## Results table: mean nearest-neighbour distance, density and effective electron mass of crystals of space group P-3m1

Below are 15 crystals of space group P-3m1 with their mean nearest-neighbour distance, density and effective electron mass, as calculated using VASP with rev-vdW-DF2.

| crystal | mean nearest-neighbour distance (Å) | density (g/cm³) | electron mass (mₑ) |
|---|---|---|---|
| MgH2O2 | 1.199 | 2.4 | 0.4 |
| CaH2O2 | 1.255 | 2.3 | 0.5 |
| MgIn2H8 | 1.785 | 2.7 | 0.6 |
| ZrW2O8 | 1.813 | 5.4 | 0.8 |
| Ga2Cd2O5 | 2.133 | 6.9 | 0.2 |
| Sc2Ge2O5 | 2.202 | 4.4 | 0.6 |
| Mg2Sc2Te2S3 | 2.556 | 3.5 | 2.0 |
| ZrSnS4 | 2.579 | 4.1 | 0.5 |
| Mg2In2Te2Se3 | 2.678 | 5.0 | 0.3 |
| In2GeBi2S7 | 2.684 | 5.5 | 0.3 |
| Ge2Sb2S5 | 2.693 | 4.5 | 0.2 |
| GeBi2Sb2S7 | 2.737 | 5.5 | 0.2 |
| Ge2Bi2Se5 | 2.849 | 6.8 | 0.1 |
| CdGe2I6 | 3.016 | 5.2 | 0.6 |
| GeBi4Te7 | 3.083 | 7.5 | 0.1 |

Mean nearest-neighbour distance and density tend to rise together here, with some exceptions. One exception: Ge2Sb2S5 has the larger mean nearest-neighbour distance (2.693 Å against 2.133 Å for Ga2Cd2O5), yet its density (4.5 g/cm³) is lower than that of Ga2Cd2O5 (6.9 g/cm³). Mean nearest-neighbour distance ranges from 1.199 Å for MgH2O2 up to 3.083 Å for GeBi4Te7. As a caveat, a calculation of this type cannot confirm that all of these crystals can be made. Some are known only on paper.